# Results for films with (001) faces: ionisation energy, band gap and electron affinity

The table lists the ionisation energy, band gap and electron affinity of 6 films with (001) faces, calculated with HSE06+D3(BJ) in VASP. The crystal structures had been relaxed with PBEsol before these calculations.

```
crystal        crystal structure                    film  ionisation energy (eV)  band gap (eV)  electron affinity (eV)
MgF2(001)                 rutile                   7.6 Å                     9.5          7.947                   1.516
SnO2(001)                      –   8 Å, O at the surface                     8.4          2.123                   6.295
Sn3S2O4(001)                   –   8 Å, S at the surface                     7.2          1.734                   5.507
Sn3Se2O4(001)                  –  8 Å, Se at the surface                     6.5          1.382                   5.101
BaSe(001)              rock salt                  13.1 Å                     4.8          2.699                   2.088
Na3AlP2(001)                Ibam                   4.5 Å                     3.2          1.306                   1.938
```

Across the table, the band gap ranged from 1.306 eV for Na3AlP2(001) to 7.947 eV for MgF2(001). The band gap mostly rose with the ionisation energy across the table. An exception appeared between Sn3S2O4(001) and BaSe(001). The ionisation energy was 7.2 eV for Sn3S2O4(001) and 4.8 eV for BaSe(001), but the band gap was 1.734 eV and 2.699 eV, so the band gap of Sn3S2O4(001) was smaller. The 3 crystals that contain oxygen had a mean band gap of 1.746 eV. The others had a mean of 3.984 eV.